**Values of longitudinal speed of sound, elastic constant C12, Poisson's ratio and transverse speed of sound in crystals of space group R-3m**

Below are calculated longitudinal speed of sound, elastic constant C12, Poisson's ratio and transverse speed of sound for 11 crystals of space group R-3m. The values come from rigid-ion Morse calculations run in LAMMPS.

| crystal | longitudinal speed of sound (km/s) | C12 (GPa) | Poisson's ratio | transverse speed of sound (km/s) |
|---|---|---|---|---|
| CaZnO2 | 6.67 | 113.5 | 0.305 | 3.5 |
| Mg4ZnO5 | 8.52 | 104.8 | 0.251 | 4.9 |
| ZrTiO4 | 8.57 | 169.1 | 0.331 | 4.3 |
| SrMgO2 | 6.01 | 89.8 | 0.315 | 3.1 |
| CaZn3O4 | 6.73 | 113.0 | 0.272 | 3.8 |
| MgZn4O5 | 7.09 | 113.3 | 0.251 | 4.1 |
| NiO | 7.18 | 116.1 | 0.250 | 4.1 |
| Zr4TiO10 | 8.96 | 174.2 | 0.291 | 4.9 |
| Zr4GeO10 | 8.77 | 188.4 | 0.299 | 4.7 |
| Zn2Ni3O5 | 7.01 | 116.4 | 0.251 | 4.0 |
| Mg3ZnGe2O8 | 7.80 | 117.9 | 0.286 | 4.3 |

Crystals with a higher elastic constant C12 tend to have a higher longitudinal speed of sound as well. Zn2Ni3O5 and Mg4ZnO5 do not follow this: Zn2Ni3O5 has the higher elastic constant C12 (116.4 GPa against 104.8 GPa), but its longitudinal speed of sound is lower (7.01 km/s against 8.52 km/s). In the table, SrMgO2 has the lowest elastic constant C12, 89.8 GPa, and Zr4GeO10 the highest, 188.4 GPa.